Crystals of two elements: densities of states near the Fermi level

Calculated values of densities of states near the Fermi level are tabulated for 7 crystals of two elements. The method is RPBE and the program GPAW 26.7.0. Structural relaxation had been carried out beforehand with PBE. The mean atomic mass is not a calculated result. It follows from the formula.

```
crystal  structure  mean atomic mass (u)  DOS within 0.2 eV of the Fermi level (states/eV per atom)
GaAu          Pnma                 133.3                                                       0.26
PdSi          Pnma                  67.3                                                       0.29
TiSi          Pnma                  38.0                                                       0.31
Pt2Ge     P6_3/mmc                 154.3                                                       0.52
Pd2Ge     P6_3/mmc                  95.2                                                       0.55
Zr3N        P6_322                  71.9                                                       0.66
Zr3Au        Pm-3n                 117.7                                                       1.08
```

The extremes of density of states near the Fermi level are Zr3Au with 1.08 states/eV per atom and GaAu with 0.26 states/eV per atom. No consistent trend connects the density of states near the Fermi level with the mean atomic mass in the table.